# The work function and surface energy of films that contain nickel

For 16 films that contain nickel I calculated the work function and surface energy with r2SCAN, running the calculations in VASP. The results are in the table that follows.

| crystal | crystal structure | film | work function (eV) | surface energy (J/m²) |
|---|---|---|---|---|
| KNi2Se2(100) | I4/mmm | 5.8 Å | 3.83 | 0.48 |
| NiS(11-20) | R3m | 4.7 Å | 5.26 | 0.76 |
| NbNi4P2(001) | P4_2/mnm | 5.3 Å | 4.71 | 2.15 |
| Ni2PtSi4(11-20) | R-3m | 5.5 Å | 4.98 | 1.67 |
| Co2NiSi6(100) | I4/mmm | 5.6 Å | 5.00 | 1.87 |
| NiSi(100) | Pmmn | 4.4 Å | 4.70 | 1.60 |
| Ni4Mo(100) | I4/m | 11.3 Å | 4.75 | 3.00 |
| ZrNi2Si2(100) | I4/mmm | 7.5 Å | 4.61 | 2.43 |
| NbAl5Ni2(100) | I4/mmm | 5.9 Å | 4.49 | 1.91 |
| Fe6Co5Ni(010) | Cmmm | 17.8 Å | 4.83 | 2.53 |
| CaNiGe(100) | P4/nmm | 10.3 Å | 3.26 | 0.98 |
| MgGa3Ni4(10-10) | R-3m | 5.9 Å | 4.17 | 1.66 |
| Al4Ni5Cu(110) | P4/mmm | 8.1 Å | 4.81 | 1.80 |
| Ni3Sn3Bi(010) | Cm | 8.2 Å | 4.50 | 0.98 |
| CoNiGe2(010) | Pmc2_1 | 5.9 Å | 4.36 | 2.04 |
| Ta2Ni3(110) | P4/nmm | 4.4 Å | 4.59 | 2.30 |

- Of all the crystals here, NiS(11-20) has the largest work function (5.26 eV), while CaNiGe(100) has the smallest (3.26 eV).
- If I sort the crystals by work function, the surface energies show no clear pattern along the list.
- In work function, Ni4Mo(100) and Al4Ni5Cu(110) are nearly twins (4.75 eV and 4.81 eV). In surface energy they are not, with 3.00 J/m² for Ni4Mo(100) and 1.80 J/m² for Al4Ni5Cu(110).